Calculated density of states near the Fermi level and work function of films that contain hafnium

We calculated the density of states near the Fermi level and work function of 9 films that contain hafnium with r2SCAN in VASP and give the results in the table. All structures used here come from an earlier relaxation with PBEsol.

| crystal | crystal structure | film | DOS within 0.2 eV of the Fermi level (states/eV per atom) | work function (eV) |
|---|---|---|---|---|
| RaHf2(110) | – | 11 Å, Hf at the surface | 1.90 | 3.53 |
| Zr5Hf3Al2(11-20) | – | 8 Å, Al at the surface | 1.12 | 3.51 |
| HfH2(100) | I4/mmm | 8.7 Å | 0.35 | 3.13 |
| HfMoN2(11-20) | P-6m2 | 7.4 Å | 0.64 | 3.98 |
| ZrHfAu(001) | – | 12 Å, Zr at the surface | 1.08 | 4.06 |
| HfRe2(10-10) | P6_3/mmc | 9.0 Å | 0.85 | 4.01 |
| HfTiSi2(100) | Pmn2_1 | 9.2 Å | 0.41 | 3.70 |
| HfTiN2(10-10) | P-3m1 | 5.3 Å | 0.30 | 3.99 |
| HfTi2CN2(110) | I4/mmm | 4.4 Å | 0.45 | 2.59 |

The largest work function in the set belongs to ZrHfAu(001) at 4.06 eV, the smallest to HfTi2CN2(110) at 2.59 eV. The work functions do not follow the densities of states near the Fermi level in any clear way in these data.